The table below lists the electron affinity, ionisation energy and band gap of 12 films with (010) faces that contain oxygen, calculated with HSE06@PBE in GPAW. The structures used here come from an earlier relaxation with PBEsol, not with the method of the present calculations.

| crystal | crystal structure | film | electron affinity (eV) | ionisation energy (eV) | band gap (eV) |
|---|---|---|---|---|---|
| NbNO(010) | P2_1/c | 7.5 Å | 1.905 | 3.841 | 1.94 |
| MgSnO2(010) | P2_1/m | 7.0 Å | 2.599 | 5.328 | 2.73 |
| LiYO2(010) | P2_1/c | 9.1 Å | 1.371 | 5.787 | 4.42 |
| LaSbO4(010) | Pbcn | 12.9 Å | 2.087 | 6.499 | 4.41 |
| Ta2O5(010) | Cmmm | 6.5 Å | 3.028 | 6.819 | 3.79 |
| Nb2O5(010) | Pmmn | 19.3 Å | 3.935 | 6.961 | 3.03 |
| Si2N2O(010) | Cmc2_1 | 11.0 Å | 2.910 | 7.540 | 4.63 |
| Li2ZnGeO4(010) | C2/m | 5.8 Å | 3.215 | 7.677 | 4.46 |
| HfSiO4(010) | Cmmm | 9.8 Å | 5.077 | 8.087 | 3.01 |
| Al2SiGeO7(010) | Cm | 7.8 Å | 4.026 | 8.770 | 4.74 |
| ZrGeO4(010) | Cmmm | 6.7 Å | 5.153 | 8.842 | 3.69 |
| SiGeO4(010) | Pc | 14.1 Å | 4.500 | 9.401 | 4.90 |

The electron affinity ranges from 1.371 eV for LiYO2(010) to 5.153 eV for ZrGeO4(010). On the whole, the electron affinity rises with the ionisation energy: where the ionisation energy is higher, the electron affinity is mostly larger too. Not every pair fits. Take LiYO2(010) (ionisation energy 5.787 eV, electron affinity 1.371 eV) and NbNO(010) (ionisation energy 3.841 eV, electron affinity 1.905 eV): LiYO2(010) has the higher ionisation energy, yet its electron affinity is smaller. Among the crystals in the table, 4 contain germanium. Their mean electron affinity is 4.223 eV, compared with 2.864 eV for all others.